**Substitution energy, distance to the site's neighbours and change in volume per atom for a set of point defects in crystals that contain zirconium**

The table below gives calculated values of the substitution energy, distance to the site's neighbours and change in volume per atom for 11 point defects in crystals that contain zirconium. All calculations used PET-OMat-S as implemented in UPET 0.3.1.

```json
[
  {"crystal": "Zr3Ge3N8", "crystal structure": "C2", "defect": "Ga-doped, cell of 28 atoms", "substitution energy (eV)": 0.062, "mean distance to neighbours (Å)": 2.0378, "change in volume (%)": 0.59},
  {"crystal": "Zr2InPd2Sb", "crystal structure": "I-42d", "defect": "Cu-doped, cell of 24 atoms", "substitution energy (eV)": 1.453, "mean distance to neighbours (Å)": 2.7359, "change in volume (%)": -0.79},
  {"crystal": "ZrZn2", "crystal structure": "cubic Laves", "defect": "Ti-doped, cell of 24 atoms", "substitution energy (eV)": 0.299, "mean distance to neighbours (Å)": 3.0733, "change in volume (%)": -1.34},
  {"crystal": "ZrTi3N4", "crystal structure": "Pm-3m", "defect": "V-doped, cell of 32 atoms", "substitution energy (eV)": 1.105, "mean distance to neighbours (Å)": 2.1047, "change in volume (%)": -2.34},
  {"crystal": "ZrMo2", "crystal structure": "cubic Laves", "defect": "Ta-doped, cell of 24 atoms", "substitution energy (eV)": 0.443, "mean distance to neighbours (Å)": 3.1618, "change in volume (%)": -0.90},
  {"crystal": "ZrNb2CN2", "crystal structure": "Immm", "defect": "Ti-doped, cell of 30 atoms", "substitution energy (eV)": 0.172, "mean distance to neighbours (Å)": 2.2096, "change in volume (%)": -1.32},
  {"crystal": "ZrTiCN", "crystal structure": "R3m", "defect": "Ge-doped, cell of 32 atoms", "substitution energy (eV)": 3.271, "mean distance to neighbours (Å)": 2.4511, "change in volume (%)": 3.82},
  {"crystal": "ZrRuO4", "crystal structure": "Cmmm", "defect": "Bi-doped, cell of 24 atoms", "substitution energy (eV)": -0.320, "mean distance to neighbours (Å)": 2.2384, "change in volume (%)": 5.15},
  {"crystal": "ZrHfGe2S2", "crystal structure": "P4mm", "defect": "Br-doped, cell of 24 atoms", "substitution energy (eV)": 1.544, "mean distance to neighbours (Å)": 2.8469, "change in volume (%)": 1.64},
  {"crystal": "Zr3Ti2Si3", "crystal structure": "P6_3/mcm", "defect": "W-doped, cell of 32 atoms", "substitution energy (eV)": 1.265, "mean distance to neighbours (Å)": 3.0742, "change in volume (%)": -1.66},
  {"crystal": "ZrHfTi2N4", "crystal structure": "I-4m2", "defect": "V-doped, cell of 32 atoms", "substitution energy (eV)": 1.595, "mean distance to neighbours (Å)": 2.2057, "change in volume (%)": -0.29}
]
```

In the present data, substitution energy and distance to the site's neighbours vary largely independently of each other.

The defects are neutral, and their energies refer to atoms exchanged with the pure elements.